Calculated band gap and shear modulus of crystals of space group C2/m

I calculated the band gap and shear modulus of 10 crystals of space group C2/m with PBEsol, using VASP 6.6.1, and collected the results in the table below.

| crystal | band gap (eV) | shear modulus (GPa) |
|---|---|---|
| ZrHf3N4 | 0.0 | 168 |
| BaMg2BiAs | 0.7 | 28 |
| K2NaN9 | 4.3 | 5 |
| In2Cd | 0.0 | 4 |
| Tl2BiSbS4 | 0.0 | 25 |
| MgS2 | 0.9 | 12 |
| Mg6Te5Se | 0.5 | 34 |
| Li3In2CoO6 | 1.3 | 56 |
| ZrHfN2 | 0.0 | 169 |
| Mg3ZnSe4 | 0.8 | 42 |

I find the highest shear modulus for ZrHfN2 (169 GPa) and the lowest shear modulus for In2Cd (4 GPa). In this table I see no clear relation between the band gap and the shear modulus.